Calculated volume per atom, band gap and density of crystals of space group R3

In the following table I have gathered the volume per atom, band gap and density of 10 crystals of space group R3, which were obtained from PBE calculations carried out in GPAW. The column for mean atomic mass follows from the formula alone and is therefore not a calculated result.

```
crystal    volume per atom (Å³)  mean atomic mass (u)  band gap (eV)  density (g/cm³)
Si12Ge3C                  17.68                  35.4            0.0            3.328
NaLiNb2O6                 11.74                  31.2            3.3            4.411
Si4GeSn3                  23.48                  67.6            0.0            4.783
LaYScAlO6                 12.05                  39.6            4.5            5.455
Mn2CdSnO6                 11.84                  43.7            0.0            6.126
HfTiNi2O6                 10.87                  44.0            1.2            6.716
Ni3RuSi4                  11.92                  48.7            0.0            6.782
LuAl2BiO6                 10.94                  53.4            3.0            8.106
Ru4SiSn3                  16.54                  98.6            0.0            9.895
Hf3W3BiSb                 19.31                 177.2            0.0           15.239
```

The density ranges from 3.328 g/cm³ for Si12Ge3C, which has the lowest density, up to 15.239 g/cm³ for Hf3W3BiSb, which has the highest density. There is a tendency in the table for a higher mean atomic mass to go together with a higher density, even if not every crystal fits it. Si4GeSn3 does not follow this trend, however: its mean atomic mass is higher than that of HfTiNi2O6 (67.6 u against 44.0 u), yet its density, 4.783 g/cm³, is lower than the 6.716 g/cm³ of HfTiNi2O6. For Si4GeSn3 the volume per atom is 23.48 Å³, while for HfTiNi2O6 it is 10.87 Å³. Because density is obtained by dividing the mean atomic mass by the volume per atom, this larger volume is why Si4GeSn3 is the less dense crystal, even though its atoms are heavier. The band gaps from PBE are usually smaller than the measured band gaps.